Below are work function and density of states near the Fermi level for 12 films with (010) faces. Every value is a calculated result. The calculations used r2SCAN+SOC and were run in the unnamed code. Structure relaxation was done in a separate step with PBE.

```
crystal          crystal structure    film  work function (eV)  DOS within 0.2 eV of the Fermi level (states/eV per atom)
Ti3WCN(010)                   Imm2   4.3 Å               3.511                                                       0.71
AlWMo2N4(010)                   Cm   7.7 Å               4.039                                                       0.35
SiGe2Pb(010)                Pmn2_1   8.5 Å               4.070                                                       0.26
WMoSi2Ge2(010)                Amm2   9.3 Å               4.330                                                       0.45
TiTaAl4(010)                  Amm2   7.9 Å               4.370                                                       0.46
TiAl4W(010)                   Amm2   7.7 Å               4.376                                                       0.66
Ru2SbP(010)                 Pmn2_1  19.4 Å               4.476                                                       0.61
VW2N3(010)                    Amm2   7.1 Å               4.558                                                       0.41
TaWMo2(010)                   Cmm2   9.1 Å               4.716                                                       0.71
NiPtSi2(010)                Pmc2_1   5.9 Å               4.798                                                       0.61
Pt3Te4Se2(010)                  Cm   7.9 Å               4.901                                                       0.47
Si6Ge2SnC3(010)                 Cm   5.4 Å               5.309                                                       0.40
```

In this table, the work function and the density of states near the Fermi level show no clear relation. The work function is almost equal for WMoSi2Ge2(010) (4.330 eV) and TiAl4W(010) (4.376 eV). The density of states near the Fermi level, however, is 0.45 states/eV per atom for the first and 0.66 states/eV per atom for the second. Of the crystals in the table, 3 contain nitrogen. Their mean work function is 4.036 eV. For the rest the mean is 4.594 eV.